Table: work function, maximum atomic spin moment and density of states near the Fermi level for films that contain nickel

The table lists 9 films that contain nickel. For each, the work function, maximum atomic spin moment and density of states near the Fermi level come from vdW-DF-cx calculations run in SIESTA 5.4.2. Structure relaxation was done earlier, with PBEsol.

| crystal | crystal structure | film | work function (eV) | max. spin moment of an atom (μB) | DOS within 0.2 eV of the Fermi level (states/eV per atom) |
|---|---|---|---|---|---|
| Ni2Pt(001) | P2/m | 6.3 Å | 5.359 | 0.8 | 1.732 |
| NiPd3(001) | C2/c | 8.8 Å | 5.240 | 0.9 | 1.716 |
| Ni5Pd(001) | P2/m | 6.1 Å | 5.039 | 0.7 | 1.914 |
| NiPt(11-20) | WC type | 9.4 Å | 4.940 | 0.8 | 1.645 |
| Fe5CoNi2(010) | Cmm2 | 3.8 Å | 4.684 | 2.9 | 1.169 |
| NiCu(001) | C2/m | 4.2 Å | 4.646 | 0.4 | 1.336 |
| FeNi(100) | P4/nmm | 4.9 Å | 4.136 | 2.9 | 1.373 |
| CoNiRu(11-20) | P3m1 | 3.8 Å | 4.101 | 1.7 | 1.649 |
| FeNiB(010) | Ima2 | 5.0 Å | 3.751 | 2.8 | 0.879 |

As a tendency, a larger work function goes with a higher density of states near the Fermi level. Compare Fe5CoNi2(010) with CoNiRu(11-20): work function 4.684 eV against 4.101 eV, density of states near the Fermi level 1.169 states/eV per atom against 1.649 states/eV per atom. The work function of Fe5CoNi2(010) is larger, and still its density of states near the Fermi level is lower. Ni5Pd(001) has the highest density of states near the Fermi level in the table (1.914 states/eV per atom). The lowest density of states near the Fermi level belongs to FeNiB(010) (0.879 states/eV per atom).